### A table of calculated Debye temperature, shear modulus and density for crystals that contain arsenic

The table lists the Debye temperature, shear modulus and density of 18 crystals that contain arsenic, calculated with PET-OMat-S in UPET.

```
crystal	structure	elastic Debye temperature (K)	shear modulus (GPa)	density (g/cm³)
GaIn4Sb3As2	R3m	200.9	19.8	5.306
Cd2GeSnAs4	Aem2	222.4	21.9	5.269
In3SbAs2	Imm2	212.7	22.1	5.355
AlIn3SbAs3	R3m	234.9	24.1	5.017
GaIn2SbAs2	Imm2	236.6	26.1	5.323
Ga3InSb3As	Cm	236.2	26.1	5.307
NaAs	P4/mmm	322.5	28.3	3.956
Ga3InSbAs3	Pmm2	264.9	29.9	5.217
Al5Sb3As2	I-4m2	311.4	31.7	3.935
Al2SbAs	P-4m2	321.1	32.8	3.888
AlGa5As6	R3	324.3	38.4	4.804
Al2Ga3As4P	R3m	357.5	40.6	4.266
Al3As2P	Imm2	420.1	41.7	3.205
Al2AsP	Cm	444.7	42.7	2.994
Al3AsP2	P-4m2	472.2	44.0	2.775
CrNiAs2	P-3m1	354.3	49.7	7.189
Li2Zn2AsP	R3m	444.5	49.8	4.125
B3AsP2	Pmm2	849.7	136.9	3.758
```

The Debye temperature tended to rise with the shear modulus. One deviation concerned Al5Sb3As2 and NaAs. Although Al5Sb3As2 had the higher shear modulus, with 31.7 GPa against 28.3 GPa, its Debye temperature (311.4 K) was lower than that of NaAs (322.5 K).

A second deviation was observed for CrNiAs2, whose shear modulus of 49.7 GPa exceeded the 41.7 GPa of Al3As2P, and whose Debye temperature of 354.3 K was nonetheless lower than that of Al3As2P (420.1 K). Among these crystals, the shear modulus was highest for B3AsP2, with 136.9 GPa, and lowest for GaIn4Sb3As2, with 19.8 GPa.